The following table holds layer spacing and interlayer binding energy of 7 sheets that contain selenium, as computed with SevenNet-l3i5+D3(BJ) in SevenNet.

| crystal | form | layer spacing (Å) | binding energy of the two layers (J/m²) |
|---|---|---|---|
| MoSe2 | parallel, Se over a hollow | 6.37 | 0.54 |
| MoSeS | turned 180°, S over a hollow | 6.09 | 0.53 |
| Sb2TeSe2 | parallel, Se over Se | 9.53 | 0.44 |
| BiSbTe2Se | parallel, Te over Se | 9.94 | 0.41 |
| HfSe2 | turned 180°, Se over Se | 6.77 | 0.26 |
| In2TeSe | turned 180°, Se over In | 8.74 | 0.25 |
| Bi2TeSe2 | turned 180°, Se over Se | 10.96 | 0.21 |

The layer spacing is largest for Bi2TeSe2 (10.96 Å) and smallest for MoSeS (6.09 Å). The table shows the layer spacing mostly running against the interlayer binding energy: higher interlayer binding energy, smaller layer spacing. Compare Sb2TeSe2 with HfSe2: the interlayer binding energy of Sb2TeSe2 is higher (0.44 J/m² against 0.26 J/m²), and still its layer spacing is larger, at 9.53 Å against 6.77 Å.